Calculated formation energy and density of crystals of space group Pm

Below are the formation energy and density of 11 crystals of space group Pm. All values were calculated with PET-OMat-S, using UPET.

| crystal | formation energy (eV/atom) | density (g/cm³) |
|---|---|---|
| Cs9K3In2As6 | -0.39 | 3.95 |
| AlGaIn2P4 | -0.36 | 3.98 |
| Sc2GaBN4 | -1.05 | 4.40 |
| SiGeSn2 | 0.10 | 4.85 |
| SiGe3Sn6 | 0.06 | 5.15 |
| AlIn7Sb7As | -0.12 | 5.24 |
| Si3Pb3N8 | 0.12 | 6.82 |
| CoNi2Si2Ge | -0.35 | 7.01 |
| TaNbVC2N | -0.38 | 8.93 |
| Co2AuPdGe4 | -0.14 | 9.56 |
| Ni2PtIrSi3Ge | -0.53 | 9.90 |

The density ranges from 3.95 g/cm³ for Cs9K3In2As6 to 9.90 g/cm³ for Ni2PtIrSi3Ge. For these crystals, the density gives no clear indication of the formation energy. For the 3 crystals that contain indium, the density averages 4.39 g/cm³, compared with 7.08 g/cm³ for all others.